## A look at layer spacing, energy above the bulk and mean nearest-neighbour distance in sheets that contain molybdenum

For 11 sheets that contain molybdenum, the layer spacing, energy above the bulk and mean nearest-neighbour distance listed here come from calculations with PET-OMat-S+D3(BJ), carried out in UPET.

```
crystal,form,layer spacing (Å),energy above the bulk (J/m²),mean nearest-neighbour distance (Å)
W2Mo2Te3S5,2 layers,6.848,0.48,2.477
WMoTe3S,3 layers,6.788,0.59,2.564
WMoTeS3,2 layers,6.494,0.56,2.452
MoSe2,3 layers,6.357,0.56,2.527
MoSeS,4 layers,6.205,0.57,2.443
Mo2SeS3,4 layers,6.191,0.55,2.418
Mo3SeS5,2 layers,6.155,0.52,2.410
W2MoS6,3 layers,6.136,0.52,2.404
WMoS4,3 layers,6.132,0.53,2.402
WMo3S8,2 layers,6.122,0.51,2.400
CrMoSO5,2 layers,5.083,0.27,1.719
```

CrMoSO5 has the smallest layer spacing in the table (5.083 Å), and W2Mo2Te3S5 the largest (6.848 Å). There is a general trend linking the two properties. Crystals whose layer spacing is larger mostly have a mean nearest-neighbour distance that is larger too.

The trend does not always hold. W2Mo2Te3S5 has a larger layer spacing than WMoTe3S (6.848 Å against 6.788 Å), yet its mean nearest-neighbour distance is smaller: 2.477 Å compared with 2.564 Å. Taken as a group, the 3 crystals that contain tellurium reach an average layer spacing of 6.710 Å, whereas the rest average 6.048 Å.